### Table of elemental crystals with their bulk modulus and longitudinal speed of sound

Below you'll find bulk modulus and longitudinal speed of sound for 13 elemental crystals. These are calculated values (optB88-vdW, run in SIESTA 5.4.2).

```
crystal      bulk modulus (GPa)  longitudinal speed of sound (km/s)
C (diamond)                 413                              17.811
Ir (fcc)                    331                               5.216
Ru (fcc)                    304                               6.742
Pt (fcc)                    241                               3.839
Ni (fcc)                    226                               6.245
Cu (hcp)                    152                               4.943
Ag (hcp)                     94                               3.599
Al (fcc)                     65                               5.888
Te (Pm-3m)                   54                               3.392
Cd (R-3m)                    48                               2.678
Te (P3_121)                  45                               3.566
Pm (fcc)                     43                               3.130
La (fcc)                     29                               2.772
```

There is a general tendency for the bulk modulus to be higher where the longitudinal speed of sound is higher, with some exceptions. A case that breaks the pattern is Al. Its longitudinal speed of sound is higher than that of Pt (5.888 km/s vs. 3.839 km/s), and still its bulk modulus is lower, 65 GPa against 241 GPa for Pt. C has the highest bulk modulus in the table (413 GPa), and La has the lowest bulk modulus (29 GPa).